# Crystals of space group Imm2, calculated bulk modulus, mean nearest-neighbour distance and maximum zone-centre phonon frequency without LO shift

UPET calculations with PET-OMat-S gave the bulk modulus, mean nearest-neighbour distance and maximum zone-centre phonon frequency without LO shift of the 20 crystals of space group Imm2 tabulated below.

| crystal | bulk modulus (GPa) | mean nearest-neighbour distance (Å) | max. phonon at Γ, no LO shift (cm⁻¹) |
|---|---|---|---|
| AlNiCu | 148 | 2.50 | 302 |
| AlGa2P3 | 77 | 2.38 | 425 |
| CuGe2Te2Se | 30 | 2.55 | 220 |
| Hf3MoN4 | 266 | 2.22 | 629 |
| MgZnHgTe3 | 36 | 2.77 | 259 |
| Mg5TeSe3S | 44 | 2.59 | 340 |
| LiYAlSi2 | 66 | 2.64 | 382 |
| HfVN2 | 266 | 2.15 | 632 |
| HfNb2CN2 | 270 | 2.22 | 638 |
| CoNiMoSi6 | 150 | 2.36 | 398 |
| Be4CdSe4S | 69 | 2.26 | 581 |
| Cs2MnFeS4 | 15 | 2.51 | 408 |
| Ga2In3As2N3 | 88 | 2.25 | 481 |
| AlGa2SbAs2 | 55 | 2.54 | 343 |
| Ta2Nb2VC5 | 291 | 2.19 | 665 |
| Si2GeSnC2 | 92 | 2.07 | 844 |
| CoIrRuSi6 | 168 | 2.33 | 432 |
| NiPtMo | 244 | 2.65 | 214 |
| Nb2AsP | 172 | 2.57 | 358 |
| TaNbAs2 | 168 | 2.63 | 271 |

Maximum zone-centre phonon frequency without LO shift and mean nearest-neighbour distance tend to run opposite ways: a higher maximum zone-centre phonon frequency without LO shift mostly means a smaller mean nearest-neighbour distance. Against this, LiYAlSi2 has a higher maximum zone-centre phonon frequency without LO shift than AlNiCu (382 cm⁻¹ against 302 cm⁻¹) but a larger mean nearest-neighbour distance (2.64 Å against 2.50 Å). The same reversal holds for Mg5TeSe3S relative to CuGe2Te2Se: a higher maximum zone-centre phonon frequency without LO shift (340 cm⁻¹ against 220 cm⁻¹) together with a larger mean nearest-neighbour distance (2.59 Å against 2.55 Å). Si2GeSnC2 has the highest maximum zone-centre phonon frequency without LO shift in the table (844 cm⁻¹), NiPtMo the lowest maximum zone-centre phonon frequency without LO shift (214 cm⁻¹).